All values in the table come from PBEsol calculations in VASP, and they cover the minimum direct gap, maximum zone-centre phonon frequency without LO shift and mean nearest-neighbour distance of 7 crystals that contain niobium.

```
crystal    structure  minimum direct gap (eV)  max. phonon at Γ, no LO shift (cm⁻¹)  mean nearest-neighbour distance (Å)
Rb3NbO8        I-42m                    2.987                                   913                                1.860
KNaNb2O6         R3m                    2.160                                   909                                2.050
NaNbO3        P4/mbm                    1.972                                   871                                2.082
NbInGe2O6     P4/mmm                    1.615                                   813                                2.111
CsLiNb2O6     P4/mmm                    1.489                                   806                                2.167
Li2NbAsO6         R3                    3.000                                   740                                1.905
LiNbO3           R3m                    3.646                                   697                                1.898
```

On the whole, the minimum direct gap falls as the mean nearest-neighbour distance rises in this table. Compare Li2NbAsO6 with Rb3NbO8. The mean nearest-neighbour distance of Li2NbAsO6 is larger (1.905 Å against 1.860 Å), and still its minimum direct gap of 3.000 eV is larger than that of Rb3NbO8, which is 2.987 eV. Of all the crystals here, CsLiNb2O6 has the largest mean nearest-neighbour distance (2.167 Å) and Rb3NbO8 the smallest (1.860 Å).